Calculations with PBE+D3(BJ) in GPAW provide the lattice parameter b, volume per atom, density and density of states near the Fermi level of the 15 crystals of space group Pm compiled below.

| crystal | b (Å) | volume per atom (Å³) | density (g/cm³) | DOS within 0.2 eV of the Fermi level (states/eV per atom) |
|---|---|---|---|---|
| NbMoS4 | 3.2321 | 17.6 | 4.98 | 0.5 |
| Re2SeS3 | 3.0450 | 17.9 | 8.47 | 0.3 |
| ReMoSe2S2 | 3.1648 | 18.2 | 7.67 | 0.5 |
| HfMoS4 | 3.3009 | 18.8 | 5.93 | 0.5 |
| GaAgSeS | 3.7858 | 18.9 | 6.33 | 0.4 |
| VGaSe2S2 | 3.3035 | 19.5 | 4.87 | 0.5 |
| GaAsSe2S2 | 3.4645 | 20.7 | 4.91 | 0.5 |
| ZrVAs2Cl2 | 3.4487 | 20.9 | 4.81 | 0.5 |
| TaPtAs2Br2 | 3.2648 | 22.3 | 8.50 | 0.4 |
| VBiAs2Cl2 | 3.4954 | 23.7 | 5.61 | 0.5 |
| SiSnTe2S2 | 3.5490 | 24.2 | 5.33 | 0.4 |
| HfPtTe2Se2 | 3.8377 | 24.4 | 8.94 | 0.2 |
| GaSbTeSe2 | 3.9063 | 25.2 | 6.27 | 0.3 |
| In3SbTe3Se3 | 4.1331 | 27.6 | 6.54 | 0.2 |
| Ga2BiSbTe6 | 4.1146 | 29.1 | 7.05 | 0.4 |

The lattice parameter b ranges from 3.0450 Å for Re2SeS3 to 4.1331 Å for In3SbTe3Se3. In most cases, the lattice parameter b is larger where the volume per atom is larger. TaPtAs2Br2 and GaAgSeS depart from this tendency. TaPtAs2Br2 has the larger volume per atom (22.3 Å³ against 18.9 Å³), yet its lattice parameter b (3.2648 Å) is smaller than that of GaAgSeS (3.7858 Å). The mean lattice parameter b is 4.0513 Å among the 3 crystals that contain antimony and 3.4077 Å among the remainder.